Calculated band gaps of crystals of space group P6_3mc

Using VASP with PBE, band gaps were computed for 10 crystals of space group P6_3mc, and these values make up the table below. Only the mean atomic mass was obtained without calculation, simply from the formula.

```
crystal   mean atomic mass (u)  band gap (eV)
Sn2TeS                    99.3           0.31
Zn2BeTe3                  87.1           1.57
Te                       127.6           0.00
AlGa2Sb3                  88.6           0.04
AlGa2As3                  65.2           0.52
AlGa2P3                   43.2           1.42
Al2InN3                   35.1           1.20
H4NF                       6.2           6.01
Al2GaSb3                  81.5           0.32
PtS2                      86.4           0.00
```

As a rule, though not without exceptions, a larger band gap goes with a lower mean atomic mass in this table. Compare Zn2BeTe3 with AlGa2As3. With 1.57 eV against 0.52 eV, Zn2BeTe3 has the larger band gap, and still its mean atomic mass is higher: 87.1 u against 65.2 u. Going down a group for a single element gives the series AlGa2P3 1.42 eV, AlGa2As3 0.52 eV, AlGa2Sb3 0.04 eV, along which the band gap decreases at every step.

Usually the band gaps obtained with PBE fall below the measured ones.